# Comparing mean nearest-neighbour distance and ionisation energy across films that contain selenium

The table lists the mean nearest-neighbour distance and ionisation energy of 17 films that contain selenium. We calculate all values with PBE in VASP 6.6.1.

```
crystal	crystal structure	film	mean nearest-neighbour distance (Å)	ionisation energy (eV)
InCuSeS(010)	Cc	4.1 Å	2.361	5.4
ZnCdTeSe(11-20)	P3m1	8.7 Å	2.543	5.6
CsRbAu2Se2(010)	Amm2	14.3 Å	2.822	4.1
TlBiSe2(11-20)	R-3m	10.8 Å	2.961	4.4
Sn4PbSe5(100)	I4/mmm	8.6 Å	2.819	4.6
Cd2SeS(100)	Pmn2_1	4.3 Å	2.519	5.9
Te5Se(100)	P2	17.4 Å	2.749	5.0
Pb2SeS(11-20)	R-3m	10.8 Å	2.899	4.4
BiSb3Te3Se3(010)	Cm	8.3 Å	2.706	4.9
CdSe2(001)	Pa-3	13.5 Å	2.527	5.0
Pd3Pt3Se2S4(100)	–	9 Å, Se at the surface	2.324	5.2
ZrSeS(110)	Imma	8.0 Å	2.537	5.6
MgSe(110)	rock salt	3.9 Å	2.518	5.3
InAgSe2(110)	I-42d	4.4 Å	2.560	5.8
RbLuSe2(11-20)	R-3m	8.3 Å	2.900	4.4
ZnSe(11-20)	wurtzite	10.1 Å	2.439	5.8
InCuSe2(100)	Pmn2_1	6.2 Å	2.456	5.0
```

Most crystals follow one pattern here: the larger the mean nearest-neighbour distance, the lower the ionisation energy. The trend breaks for InAgSe2(110) and InCuSe2(100). Although the mean nearest-neighbour distance of InAgSe2(110) is larger (2.560 Å, compared with 2.456 Å for InCuSe2(100)), the ionisation energy of InAgSe2(110) is higher (5.8 eV, compared with 5.0 eV). We find a further exception in Cd2SeS(100) and Pd3Pt3Se2S4(100). Although Cd2SeS(100) has the larger mean nearest-neighbour distance (2.519 Å for Cd2SeS(100), 2.324 Å for Pd3Pt3Se2S4(100)), its ionisation energy of 5.9 eV is higher than the 5.2 eV of Pd3Pt3Se2S4(100).